Here we have 11 point defects in crystals that contain silicon. For each one, the maximum gap near the Fermi level and distance to the site's neighbours were calculated with r2SCAN+rVV10 in the unnamed plane-wave code.

| crystal | crystal structure | defect | max. gap near the Fermi level (eV) | mean distance to neighbours (Å) |
|---|---|---|---|---|
| Mg2Si | antifluorite | Al-doped, cell of 48 atoms | 0.401 | 2.63 |
| VCoSi | half-Heusler | 25% Pd | 0.695 | 2.45 |
| Mg2SiO4 | P-3m1 | Sb-doped, cell of 42 atoms | 2.587 | 1.99 |
| Ni2SiO4 | spinel | As-doped, cell of 56 atoms | 1.046 | 1.83 |
| ZrSiO4 | I4_1/amd | Lu-doped, cell of 48 atoms | 5.204 | 2.27 |
| Si3N4 | P6_3/m | 4.17% Nb | 2.071 | 1.98 |
| Si2Ge | P-3m1 | As-doped, −1.2% biaxial strain in the (0001) plane, cell of 54 atoms | 0.244 | 2.45 |
| RuSi | P2_13 | 3.12% Fe | 0.270 | 2.64 |
| SiO2 | Ibam | Ag-doped, cell of 54 atoms | 4.481 | 1.97 |
| Cu2SiS3 | Cmc2_1 | Se-doped, cell of 36 atoms | 1.476 | 2.35 |
| BaSi2 | Pnma | Ni-doped, cell of 24 atoms | 0.280 | 2.38 |

Put the distance to the site's neighbours next to the maximum gap near the Fermi level. Where the distance to the site's neighbours is larger, the maximum gap near the Fermi level is mostly smaller. Compare Lu-doped ZrSiO4 with As-doped Ni2SiO4. The distance to the site's neighbours is 2.27 Å for Lu-doped ZrSiO4 and 1.83 Å for As-doped Ni2SiO4. The maximum gap near the Fermi level is 5.204 eV for Lu-doped ZrSiO4 and 1.046 eV for As-doped Ni2SiO4. So here the trend breaks, since the maximum gap near the Fermi level of Lu-doped ZrSiO4 is larger. 4 of the crystals contain oxygen. Their average distance to the site's neighbours comes to 2.02 Å. The other crystals average 2.41 Å. RuSi with 3.12% Fe has the largest distance to the site's neighbours here, 2.64 Å. As-doped Ni2SiO4 has the smallest, 1.83 Å.